**Results for crystals of space group P6_3/mmc: c-axis lattice thermal conductivity at 300 K and transverse speed of sound**

We calculated the c-axis lattice thermal conductivity at 300 K and transverse speed of sound of 6 crystals of space group P6_3/mmc with PBEsol as implemented in VASP 6.6.1, and the values are collected in the table.

```
crystal  c-axis lattice thermal conductivity at 300 K (W/(m K))  transverse speed of sound (km/s)
Sn                                                         15.2                             1.983
GaInO3                                                     20.1                             3.381
GaCuO2                                                     39.3                             3.146
Ge                                                         40.1                             2.952
MoN2                                                      136.3                             5.458
C                                                        1720.9                            12.273
```

The c-axis lattice thermal conductivity at 300 K tended to be higher where the transverse speed of sound was higher, with some exceptions. For GaInO3 and Ge, the relation was reversed: GaInO3 had the higher transverse speed of sound (3.381 km/s, compared with 2.952 km/s), yet its c-axis lattice thermal conductivity at 300 K (20.1 W/(m K)) was lower than that of Ge (40.1 W/(m K)). The transverse speed of sound ranged from 1.983 km/s for Sn to 12.273 km/s for C.